We calculated the mean nearest-neighbour distance and lattice parameter c of 11 crystals of space group Cmc2_1 that contain phosphorus with PET-MAD-S 1.6, using UPET 0.3.1, and the results are given below.

| crystal | mean nearest-neighbour distance (Å) | c (Å) |
|---|---|---|
| In3As2P | 2.587 | 7.0020 |
| Al3As2P | 2.405 | 6.5143 |
| Ga3As2P | 2.395 | 6.5120 |
| Ga2InP3 | 2.387 | 6.5086 |
| Ga3AsP2 | 2.374 | 6.4269 |
| WP2 | 2.274 | 4.9948 |
| MoP2 | 2.272 | 4.9962 |
| Ga2BP3 | 2.107 | 5.9461 |
| Ga3PN2 | 2.032 | 5.5447 |
| Si2P2O | 1.881 | 5.9037 |
| Mg2PN3 | 1.781 | 4.7112 |

As a tendency, crystals with a larger mean nearest-neighbour distance also showed a larger lattice parameter c. One exception was WP2: its mean nearest-neighbour distance was larger than that of Si2P2O (2.274 Å against 1.881 Å), yet its lattice parameter c was smaller (4.9948 Å against 5.9037 Å).